Calculated maximum zone-centre phonon frequency without LO shift and mean nearest-neighbour distance of crystals of three elements

For each of 13 crystals of three elements, the table gives maximum zone-centre phonon frequency without LO shift and mean nearest-neighbour distance. Values are results of SevenNet-l3i5 calculations carried out with SevenNet.

```
crystal   structure  max. phonon at Γ, no LO shift (cm⁻¹)  mean nearest-neighbour distance (Å)
Ga2Cu4O7   P6_3/mmc                                617.82                               1.9530
Mg4ZnO5        R-3m                                607.85                               2.1270
BaTiO3         P4mm                                561.16                               2.0992
ZnSnO2         P3m1                                514.91                               2.0849
ZrV3Si8          Cm                                483.41                               2.4693
Fe5Co4Pt     P4/mmm                                427.66                               2.4016
CoPt3Si4         Pm                                401.96                               2.3685
MnFeNi         I4mm                                353.72                               2.3916
Cr6FeNi        Pm-3                                303.01                               2.2874
NaLiSe2        P3m1                                262.64                               2.6941
MgHgSe2        P3m1                                250.36                               2.6453
Ni6HgSn        R-3m                                224.23                               2.5398
NiPd2Sn      P4/mmm                                206.95                               2.7962
```

Crystals with a higher maximum zone-centre phonon frequency without LO shift tend to have a smaller mean nearest-neighbour distance, though not in every case. ZrV3Si8 and Cr6FeNi do not follow this tendency. ZrV3Si8 has the higher maximum zone-centre phonon frequency without LO shift (483.41 cm⁻¹ against 303.01 cm⁻¹), but its mean nearest-neighbour distance (2.4693 Å) is larger than that of Cr6FeNi (2.2874 Å). At the upper end of the mean nearest-neighbour distance range is NiPd2Sn with 2.7962 Å. At the lower end is Ga2Cu4O7 with 1.9530 Å.